**Tellurium vacancies: maximum gap near the Fermi level, defect formation energy, maximum shift of a host atom and outward shift of the neighbours**

I ran PBE calculations in VASP 6.6.1 on 11 tellurium vacancies, and the table below collects their maximum gap near the Fermi level, defect formation energy, maximum shift of a host atom and outward shift of the neighbours.

```json
[
  {"crystal": "GeSb2Te4", "crystal structure": "–", "defect": "Te vacancy (next to 3 Ge and 3 Sb), sheet, cell of 27 atoms", "max. gap near the Fermi level (eV)": 0.28, "defect formation energy (eV)": 1.5, "max. shift of a host atom (Å)": 0.329, "mean outward shift of neighbours (Å)": -0.05},
  {"crystal": "ScBi2SbTe4Se2", "crystal structure": "–", "defect": "Te vacancy (next to 1 Sb and 2 Sc), sheet, cell of 19 atoms", "max. gap near the Fermi level (eV)": 0.39, "defect formation energy (eV)": 2.1, "max. shift of a host atom (Å)": 0.412, "mean outward shift of neighbours (Å)": -0.05},
  {"crystal": "GeSb2Te3Se", "crystal structure": "–", "defect": "Te vacancy (next to 3 Ge and 3 Sb), sheet, cell of 27 atoms", "max. gap near the Fermi level (eV)": 0.41, "defect formation energy (eV)": 1.4, "max. shift of a host atom (Å)": 0.298, "mean outward shift of neighbours (Å)": -0.03},
  {"crystal": "GaSb3Te4Se2", "crystal structure": "–", "defect": "Te vacancy (site 1 of 4), sheet, cell of 19 atoms", "max. gap near the Fermi level (eV)": 0.45, "defect formation energy (eV)": 0.7, "max. shift of a host atom (Å)": 0.462, "mean outward shift of neighbours (Å)": 0.23},
  {"crystal": "AgBiTeSe", "crystal structure": "R3m", "defect": "Te vacancy, cell of 27 atoms", "max. gap near the Fermi level (eV)": 0.50, "defect formation energy (eV)": 1.2, "max. shift of a host atom (Å)": 1.464, "mean outward shift of neighbours (Å)": -0.60},
  {"crystal": "ZnCd2Te3", "crystal structure": "P3m1", "defect": "Te vacancy (site 4 of 6), cell of 35 atoms", "max. gap near the Fermi level (eV)": 0.73, "defect formation energy (eV)": 2.4, "max. shift of a host atom (Å)": 0.995, "mean outward shift of neighbours (Å)": 0.03},
  {"crystal": "HfTeSe", "crystal structure": "–", "defect": "Te vacancy, sheet, cell of 35 atoms", "max. gap near the Fermi level (eV)": 0.81, "defect formation energy (eV)": 2.2, "max. shift of a host atom (Å)": 0.446, "mean outward shift of neighbours (Å)": 0.42},
  {"crystal": "Cd5Te3Se2", "crystal structure": "Cm", "defect": "Te vacancy (site 2 of 3), cell of 29 atoms", "max. gap near the Fermi level (eV)": 0.91, "defect formation energy (eV)": 2.3, "max. shift of a host atom (Å)": 0.863, "mean outward shift of neighbours (Å)": -0.13},
  {"crystal": "MgZnTe2", "crystal structure": "P3m1", "defect": "Te vacancy (next to 4 Zn), cell of 31 atoms", "max. gap near the Fermi level (eV)": 1.01, "defect formation energy (eV)": 2.8, "max. shift of a host atom (Å)": 1.543, "mean outward shift of neighbours (Å)": -0.05},
  {"crystal": "Sb4Te3S3", "crystal structure": "–", "defect": "Te vacancy (6-fold site), sheet, cell of 19 atoms", "max. gap near the Fermi level (eV)": 1.04, "defect formation energy (eV)": 1.1, "max. shift of a host atom (Å)": 0.813, "mean outward shift of neighbours (Å)": -0.12},
  {"crystal": "ZnTe", "crystal structure": "I-4m2", "defect": "Te vacancy, −1.2% biaxial strain in the (001) plane, cell of 31 atoms", "max. gap near the Fermi level (eV)": 1.47, "defect formation energy (eV)": 1.9, "max. shift of a host atom (Å)": 1.072, "mean outward shift of neighbours (Å)": -0.09}
]
```

- Where the maximum gap near the Fermi level is larger, the maximum shift of a host atom is usually larger too.
- I note an exception in the Te vacancy in Sb4Te3S3 and the Te vacancy in AgBiTeSe. The maximum gap near the Fermi level is 1.04 eV for the Te vacancy in Sb4Te3S3 and 0.50 eV for the Te vacancy in AgBiTeSe, and the maximum shift of a host atom is 0.813 Å and 1.464 Å, so the maximum shift of a host atom of the Te vacancy in Sb4Te3S3 is smaller.
- Mean maximum gap near the Fermi level: 1.07 eV for the 3 crystals that contain zinc, 0.60 eV for all others.

The defects carry no charge, and atoms are exchanged with the pure elements in the energies given.